# Crystals of space group Cm: band gaps

For 17 crystals of space group Cm, the band gaps were calculated with PBE using GPAW 26.7.0, and the results are collected in the table below. Structural relaxation was done beforehand, with PBEsol. No calculation was needed for the mean atomic mass, which is obtained from the formula.

| crystal | band gap (eV) | mean atomic mass (u) |
|---|---|---|
| Li3TaNb2O9 | 2.766 | 35.44 |
| Mg3Zn6Cd3Se4S8 | 1.481 | 57.28 |
| Sc2GaInS6 | 1.470 | 46.68 |
| MgZn4O5 | 1.139 | 36.58 |
| MgZn2CdO4 | 0.754 | 41.43 |
| Ge2B12C | 0.658 | 19.13 |
| YSc4Ga2N7 | 0.623 | 36.16 |
| AlGa5AsP5 | 0.597 | 50.45 |
| Y3Sc2Al3N8 | 0.493 | 34.35 |
| HfSeS | 0.160 | 96.51 |
| Si8GeSn3 | 0.000 | 54.45 |
| Ge7Sn5 | 0.000 | 91.83 |
| In3SbAsP | 0.000 | 95.35 |
| WSiC2 | 0.000 | 58.99 |
| Si8GePb3 | 0.000 | 76.58 |
| InAu | 0.000 | 155.89 |
| Ta3VSe10 | 0.000 | 98.82 |

The 3 crystals that contain oxygen have a mean band gap of 1.553 eV, compared with 0.392 eV for the others. On the whole, the mean atomic mass is lower where the band gap is larger. Mg3Zn6Cd3Se4S8 and Y3Sc2Al3N8 go against this tendency. The band gap is larger for Mg3Zn6Cd3Se4S8 (1.481 eV) than for Y3Sc2Al3N8 (0.493 eV), whereas the mean atomic mass of Mg3Zn6Cd3Se4S8, 57.28 u, is higher than that of Y3Sc2Al3N8, 34.35 u.